This page collects elastic constant C44 and elastic constant C11 for 19 crystals of space group R3. All values come from SevenNet-l3i5 calculations in SevenNet.

```
crystal      C44 (GPa)  C11 (GPa)
Ti3AlO6           62.6        304
Ti3InO6           39.8        203
Li2TaNbO6         45.7        186
Ti3GaO6           36.6        278
Lu2GaInO6         63.4        276
Li2ZnCdF6         25.2         96
Co3IrSi4          62.6        319
ScAlGaInS6        24.4        130
MgZn3Cd2O6        27.6        152
Sc3Al4GaO12       94.7        362
In2CdGeO6         42.8        255
Ga3InO6           61.8        317
Pt4Bi7Sb          14.6        104
Sc2GaInO6         67.5        285
NaNb2CuO6         31.2        201
LaScAlBiO6        43.4        228
Nb3AlPtMo3        85.5        294
Ir8Si7Ge          33.0        299
CaZnSn2O6         29.4        233
```

For elastic constant C44, the values run between 14.6 GPa for Pt4Bi7Sb and 94.7 GPa for Sc3Al4GaO12. As a rule, where the elastic constant C11 is higher, the elastic constant C44 is higher too.

One departure is seen for Ir8Si7Ge, whose elastic constant C11 of 299 GPa is higher than the 186 GPa of Li2TaNbO6, while its elastic constant C44 of 33.0 GPa is lower than the 45.7 GPa of Li2TaNbO6. We see the same break for Ga3InO6 compared with Sc2GaInO6. The elastic constant C11 of Ga3InO6 is higher, at 317 GPa against 285 GPa for Sc2GaInO6, while its elastic constant C44 is lower, at 61.8 GPa against 67.5 GPa. We see no steady trend of the elastic constant C44 in the series Ti3AlO6 62.6 GPa, Ti3GaO6 36.6 GPa, Ti3InO6 39.8 GPa, although only one element moves down its group.